How crystals of the NiAs type compare in density, lattice parameter c, density of states near the Fermi level and volume per atom

Here are 8 crystals of the NiAs type, each with its density, lattice parameter c, density of states near the Fermi level and volume per atom. The numbers come from calculations with r2SCAN, run in GPAW.

```
crystal  density (g/cm³)  c (Å)  DOS within 0.2 eV of the Fermi level (states/eV per atom)  volume per atom (Å³)
MoP                7.272  6.402                                                       0.41                 14.49
CoSb               9.084  5.151                                                       0.61                 16.52
ZrS                5.790  7.070                                                       0.38                 17.68
ZnSe               6.333  6.124                                                       0.08                 18.92
BeTe               5.861  6.030                                                       0.14                 19.35
GeS                4.331  6.705                                                       0.12                 20.07
ZnTe               6.804  6.648                                                       0.26                 23.55
AsTe               6.537  7.468                                                       0.55                 25.72
```

CoSb has the highest density of states near the Fermi level in the table. The lowest belongs to ZnSe. Look down the table, and a pattern appears. A higher density generally goes with a higher density of states near the Fermi level.

ZnSe and ZrS break the pattern. The density of ZnSe, 6.333 g/cm³, is higher than the 5.790 g/cm³ of ZrS. Even so, its density of states near the Fermi level is lower: 0.08 states/eV per atom against 0.38 states/eV per atom. A similar density does not guarantee a similar density of states near the Fermi level. ZrS and BeTe show this, with density values of 5.790 g/cm³ and 5.861 g/cm³ but density of states near the Fermi level values of 0.38 states/eV per atom and 0.14 states/eV per atom.